Results for films with (11-20) faces: surface energy and work function

For 15 films with (11-20) faces, the surface energy and work function were calculated in Quantum ESPRESSO with PBEsol, and the table collects the results.

```
crystal            crystal structure    film  surface energy (J/m²)  work function (eV)
Ba2N(11-20)                     R-3m   9.8 Å                   0.34               2.179
Y(11-20)                         hcp   9.0 Å                   1.12               3.038
Zr(11-20)                        hcp  11.1 Å                   1.84               3.169
Li2Pt(11-20)                  P6/mmm  12.5 Å                   0.98               3.586
ZrMoN2(11-20)                  P-6m2   5.9 Å                   2.37               3.757
TiMoN2(11-20)                  P-6m2   8.6 Å                   2.37               4.069
WMo3N4(11-20)                  P-6m2   4.3 Å                   2.75               4.157
Zr2AuIrSn2(11-20)                R3m   6.8 Å                   1.85               4.311
RhMo(11-20)                  WC type   6.9 Å                   3.13               4.318
VSe(11-20)                 NiAs type   5.5 Å                   0.77               4.389
LiCoO2(11-20)                 P6_3mc   7.0 Å                   2.29               4.436
IrMo(11-20)                  WC type   6.9 Å                   3.47               4.445
WN(11-20)                    WC type   7.1 Å                   2.15               4.608
Hg(11-20)                        hcp  16.2 Å                   0.28               4.660
Si2GeC(11-20)                    R3m   8.8 Å                   1.18               4.728
```

At the top of the range in work function stood Si2GeC(11-20) with 4.728 eV, and at the bottom Ba2N(11-20) with 2.179 eV. No clear relation between work function and surface energy showed up in this table. With almost equal work function (4.608 eV for WN(11-20), 4.660 eV for Hg(11-20)), the two differed clearly in surface energy, at 2.15 J/m² and 0.28 J/m².